Films with (11-20) faces that contain carbon: density of states near the Fermi level, surface energy and work function

The table below lists density of states near the Fermi level, surface energy and work function for 15 films with (11-20) faces that contain carbon, calculated with PBEsol in GPAW.

| crystal | crystal structure | film | DOS within 0.2 eV of the Fermi level (states/eV per atom) | surface energy (J/m²) | work function (eV) |
|---|---|---|---|---|---|
| TiTaC(11-20) | P3m1 | 10.7 Å | 0.816 | 3.3 | 3.47 |
| ZrVWC2(11-20) | R3m | 9.3 Å | 0.672 | 3.2 | 3.55 |
| Nb2AlC(11-20) | P6_3/mmc | 7.7 Å | 0.636 | 2.9 | 3.61 |
| TiNbAlC(11-20) | P-3m1 | 4.6 Å | 0.750 | 2.8 | 3.75 |
| ZrWC2(11-20) | P-6m2 | 6.2 Å | 0.571 | 3.5 | 3.79 |
| LiMoC2(11-20) | R-3m | 7.7 Å | 0.273 | 0.8 | 4.77 |
| Si3C(11-20) | R3m | 10.2 Å | 0.308 | 1.0 | 4.75 |
| TaSi3Ge2C2(11-20) | P3m1 | 8.4 Å | 0.304 | 0.7 | 4.65 |
| Ge3Sn2C(11-20) | P3m1 | 7.9 Å | 0.237 | 0.7 | 4.34 |
| TiWPC(11-20) | R3m | 9.4 Å | 0.639 | 2.4 | 4.39 |
| ZrTiC(11-20) | R3m | 8.0 Å | 0.922 | 2.8 | 3.00 |
| Ta2GaC(11-20) | P6_3/mmc | 7.7 Å | 0.620 | 2.9 | 3.94 |
| Ti2InC(11-20) | P6_3/mmc | 4.7 Å | 0.854 | 2.4 | 3.84 |
| TiNbCN(11-20) | R3m | 6.1 Å | 0.429 | 3.2 | 3.83 |
| Si3Ge2C(11-20) | P3m1 | 5.4 Å | 0.402 | 0.8 | 4.86 |

The data indicate that a lower surface energy is usually found alongside a larger work function. Compared with ZrTiC(11-20), ZrWC2(11-20) has a larger work function, 3.79 eV against 3.00 eV. Its surface energy, however, is higher: 3.5 J/m² against 2.8 J/m².

Another exception is found for Si3C(11-20) and Ge3Sn2C(11-20). Although Si3C(11-20) has the larger work function (4.75 eV, against 4.34 eV for Ge3Sn2C(11-20)), its surface energy of 1.0 J/m² is higher than that of Ge3Sn2C(11-20), which is 0.7 J/m². Ge3Sn2C(11-20) and TiWPC(11-20) have nearly the same work function (4.34 eV and 4.39 eV) but clearly different values of surface energy (0.7 J/m² and 2.4 J/m²). The mean surface energy is 0.7 J/m² among the 3 crystals that contain germanium and 2.6 J/m² among the remainder.